# Volume per atom and density for a set of crystals that contain fluorine

In VASP 6.6.1, we ran PBEsol calculations on 9 crystals that contain fluorine. The table holds the resulting volume per atom and density. You do not need a calculation for the mean atomic mass: it is determined by the formula alone.

```json
[
  {"crystal": "Rb2InBiF6", "structure": "Fm-3m", "mean atomic mass (u)": 60.9, "volume per atom (Å³)": 21.78, "density (g/cm³)": 4.6},
  {"crystal": "Cs3SbF6", "structure": "I4mm", "mean atomic mass (u)": 63.4, "volume per atom (Å³)": 24.32, "density (g/cm³)": 4.3},
  {"crystal": "Na2GaTlF6", "structure": "Fm-3m", "mean atomic mass (u)": 43.4, "volume per atom (Å³)": 17.28, "density (g/cm³)": 4.2},
  {"crystal": "CaF3", "structure": "I4/mmm", "mean atomic mass (u)": 24.3, "volume per atom (Å³)": 11.11, "density (g/cm³)": 3.6},
  {"crystal": "NaF", "structure": "CsCl type", "mean atomic mass (u)": 21.0, "volume per atom (Å³)": 11.13, "density (g/cm³)": 3.1},
  {"crystal": "NaF", "structure": "NiAs type", "mean atomic mass (u)": 21.0, "volume per atom (Å³)": 12.31, "density (g/cm³)": 2.8},
  {"crystal": "KF", "structure": "NiAs type", "mean atomic mass (u)": 29.0, "volume per atom (Å³)": 18.71, "density (g/cm³)": 2.6},
  {"crystal": "LiHF2", "structure": "R-3m", "mean atomic mass (u)": 11.5, "volume per atom (Å³)": 8.39, "density (g/cm³)": 2.3},
  {"crystal": "LiF", "structure": "wurtzite", "mean atomic mass (u)": 13.0, "volume per atom (Å³)": 9.95, "density (g/cm³)": 2.2}
]
```

On the whole, the volume per atom rises with the mean atomic mass: where the mean atomic mass is higher, the volume per atom is mostly larger too. One exception is CaF3, whose mean atomic mass of 24.3 u is higher than the 21.0 u of NaF (NiAs type), whilst its volume per atom, 11.11 Å³, is smaller than 12.31 Å³. The largest volume per atom in the table belongs to Cs3SbF6 and the smallest volume per atom to LiHF2.